Here we have 15 crystals of space group P-6m2 that contain nitrogen. For each one the table gives the formation energy and mean nearest-neighbour distance. These are calculated values, from PET-MAD-S 1.6+D3(BJ) runs in UPET. Not all of these crystals may be possible to make. Calculations of this kind do not show it, and some exist only on paper.

| crystal | formation energy (eV/atom) | mean nearest-neighbour distance (Å) |
|---|---|---|
| Y5AlN6 | −1.75 | 2.20 |
| Sc3GaN4 | −1.70 | 2.10 |
| Al2PN | −0.02 | 2.09 |
| LaBe2N2Cl | −1.00 | 2.05 |
| ScAlN2 | −1.72 | 2.03 |
| MgZnNF | −1.48 | 2.02 |
| YBe2N2Cl | −1.21 | 2.00 |
| Be2InN2Cl | −0.56 | 1.96 |
| Al4B4Sb3AsN4 | 0.12 | 1.94 |
| Be2GaN2Cl | −0.66 | 1.89 |
| Al4B4SbAs3N4 | −0.19 | 1.89 |
| GaBN2 | 0.01 | 1.69 |
| B2PN | 0.09 | 1.68 |
| AlBN2 | −0.56 | 1.65 |
| B4AsN3 | 0.13 | 1.61 |

A rough rule holds in this set. A higher formation energy tends to come with a smaller mean nearest-neighbour distance. Treat it as a tendency only. Here is a case that breaks the rule. Al4B4Sb3AsN4 has a formation energy of 0.12 eV/atom, AlBN2 one of −0.56 eV/atom. So the formation energy is higher for Al4B4Sb3AsN4. Its mean nearest-neighbour distance is 1.94 Å, though, and that is larger than 1.65 Å for AlBN2. Look at the 6 crystals that contain boron. On average their formation energy is −0.07 eV/atom. For all the others it is −1.12 eV/atom.